# Computed band gap and mean nearest-neighbour distance of films that contain magnesium

The table below contains 8 films that contain magnesium. For each of them it gives the band gap and mean nearest-neighbour distance, which were calculated with PBE using GPAW 26.7.0.

| crystal | crystal structure | film | band gap (eV) | mean nearest-neighbour distance (Å) |
|---|---|---|---|---|
| MgGeN2(11-20) | P3m1 | 9.7 Å | 0.706 | 1.88 |
| MgSiAs2(110) | I-42d | 4.2 Å | 1.141 | 2.36 |
| LiMgAs(110) | half-Heusler | 4.4 Å | 1.614 | 2.60 |
| MgTe(110) | zinc blende | 20.7 Å | 2.433 | 2.79 |
| Mg7In2Au3(0001) | – | 13 Å, In at the surface | 0.000 | 2.80 |
| MgIn2(0001) | – | 7 Å, In at the surface | 0.000 | 2.96 |
| Mg2Zr9Al(111) | – | 8 Å, Mg at the surface | 0.000 | 3.00 |
| Ca6MgAu(010) | C2/m | 8.7 Å | 0.000 | 3.14 |

Looking at the band gap and the mean nearest-neighbour distance side by side, one tends to fall as the other rises. Not every pair follows the trend. MgTe(110), whose band gap is larger than that of MgGeN2(11-20) (2.433 eV versus 0.706 eV), has a mean nearest-neighbour distance of 2.79 Å, which is larger than the 1.88 Å found for MgGeN2(11-20).